## Results for crystals of three elements: density and mean nearest-neighbour distance

The table lists the density and mean nearest-neighbour distance of 8 crystals of three elements, calculated with PBE+SOC in the unnamed plane-wave code. The column for mean atomic mass is taken from the formula of each crystal rather than calculated.

```
crystal          structure  density (g/cm³)  mean atomic mass (u)  mean nearest-neighbour distance (Å)
GePb3C2               P3m1             8.47                 119.7                                2.394
CaY6Ag               P-6m2             4.56                  85.2                                3.482
Al2GaSb3              P3m1             4.50                  81.5                                2.692
NaAuCl2               P3m1             4.30                  72.7                                2.610
TaMo2N3              P-6m2            11.10                  69.1                                2.191
CsSnF3    cubic perovskite             4.62                  61.7                                2.602
HfSiC2              P6_3mc             7.21                  57.6                                1.958
ZrSiC2              P6_3mc             4.41                  35.8                                1.963
```

Sorting by mean nearest-neighbour distance roughly sorts by mean atomic mass too: a larger mean nearest-neighbour distance mostly goes with a higher mean atomic mass. An exception appears with Al2GaSb3, whose mean nearest-neighbour distance of 2.692 Å exceeds that of GePb3C2 (2.394 Å). Its mean atomic mass, 81.5 u, is nevertheless lower than that of GePb3C2, 119.7 u. The largest mean nearest-neighbour distance in the table belongs to CaY6Ag (3.482 Å), the smallest to HfSiC2 (1.958 Å).